For 12 crystals that contain barium, we calculated the transverse speed of sound, maximum zone-centre phonon frequency without LO shift and volume per atom with PBE, using Quantum ESPRESSO. The results are collected in the following table.

```
crystal                    transverse speed of sound (km/s)  max. phonon at Γ, no LO shift (cm⁻¹)  volume per atom (Å³)
BaI2 (fluorite)                                         1.2                                  73.1                  48.6
BaTe (rock salt)                                        1.8                                  88.7                  44.2
BaSe (rock salt)                                        2.1                                  99.9                  37.0
Ba2Si (antifluorite)                                    1.7                                 156.0                  42.4
BaSrF4 (P4/mmm)                                         2.4                                 325.6                  18.6
BaTiO3 (cubic perovskite)                               4.2                                 453.4                  13.1
BaSnO3 (cubic perovskite)                               3.6                                 566.5                  14.6
Ba2AlSbO6 (P4/mmm)                                      3.9                                 628.0                  13.3
Ba2NbAlO6 (P4/mmm)                                      4.0                                 649.5                  13.2
Ba2TiPbO6 (P4mm)                                        3.1                                 683.0                  14.9
Ba2ZrPbO6 (P4/mmm)                                      3.3                                 691.6                  15.7
Ba2NbAlO6 (Fm-3m)                                       3.8                                 726.2                  13.0
```

On the whole, a larger volume per atom tends to come with a lower maximum zone-centre phonon frequency without LO shift. Ba2ZrPbO6 and BaTiO3 go against this tendency. With a volume per atom of 15.7 Å³, Ba2ZrPbO6 is above BaTiO3 (13.1 Å³), while the maximum zone-centre phonon frequency without LO shift of Ba2ZrPbO6, 691.6 cm⁻¹, is higher than that of BaTiO3, 453.4 cm⁻¹. The maximum zone-centre phonon frequency without LO shift is highest for Ba2NbAlO6 (Fm-3m) (726.2 cm⁻¹) and lowest for BaI2 (73.1 cm⁻¹).